We calculated the elastic constant C11 and effective hole mass of 17 crystals that contain fluorine with PBEsol in Quantum ESPRESSO. The results are collected in the table below.

| crystal | structure | C11 (GPa) | hole mass (mₑ) |
|---|---|---|---|
| MgF2 | fluorite | 280 | 2.0 |
| YOF | R-3m | 240 | 2.7 |
| LaOF | R-3m | 195 | 2.2 |
| CdF2 | fluorite | 183 | 2.8 |
| CaF2 | fluorite | 167 | 1.9 |
| HgF2 | fluorite | 152 | 2.3 |
| BaNaF3 | cubic perovskite | 147 | 2.0 |
| Na2MgF4 | I4/mmm | 119 | 3.4 |
| NaF | rock salt | 104 | 2.3 |
| SrMgF4 | R-3m | 94 | 3.3 |
| SrClF | P4/nmm | 93 | 1.4 |
| LiHF2 | R-3m | 70 | 4.0 |
| K3SF | Pm-3m | 62 | 1.0 |
| K3SeF | Pm-3m | 56 | 0.8 |
| K3TeF | Pm-3m | 46 | 0.7 |
| NaO3F | P2_13 | 34 | 5.4 |
| CsHF2 | I4/mcm | 31 | 2.6 |

Knowing the effective hole mass of a crystal in this table does not tell us much about its elastic constant C11. Of all crystals in the table, MgF2 has the highest elastic constant C11 and CsHF2 the lowest.